# Ionisation energy and minimum direct gap of films that contain antimony

The table lists ionisation energy and minimum direct gap for 10 films that contain antimony, calculated with rSCAN in VASP. Structures were relaxed beforehand with r2SCAN.

| crystal | crystal structure | film | ionisation energy (eV) | minimum direct gap (eV) |
|---|---|---|---|---|
| BSbO4(100) | I-4 | 7.2 Å | 6.904 | 3.5 |
| NaSbO3(11-20) | R-3 | 10.7 Å | 7.399 | 2.7 |
| InAlSb2(11-20) | P3m1 | 4.5 Å | 5.455 | 1.7 |
| Al4GaSb2As3(11-20) | R3m | 8.3 Å | 5.334 | 1.5 |
| CaMg2Sb2(10-11) | P-3m1 | 14.2 Å | 5.188 | 1.3 |
| Al2GaSb2As(010) | Imm2 | 12.7 Å | 5.057 | 1.0 |
| AlIn2Sb3(100) | I-4m2 | 6.8 Å | 4.923 | 0.9 |
| In3SbP2(010) | Imm2 | 19.3 Å | 4.832 | 0.6 |
| Al3Sb2As(010) | Imm2 | 6.4 Å | 5.440 | 0.5 |
| KSb2(010) | C2/m | 8.4 Å | 4.052 | 0.4 |

The largest minimum direct gap belongs to BSbO4(100), at 3.5 eV, and the smallest minimum direct gap to KSb2(010), at 0.4 eV. On the whole, the ionisation energy is higher for crystals whose minimum direct gap is larger. The tendency fails for Al2GaSb2As(010) compared with Al3Sb2As(010). Its minimum direct gap is larger (1.0 eV against 0.5 eV), but its ionisation energy is lower (5.057 eV against 5.440 eV).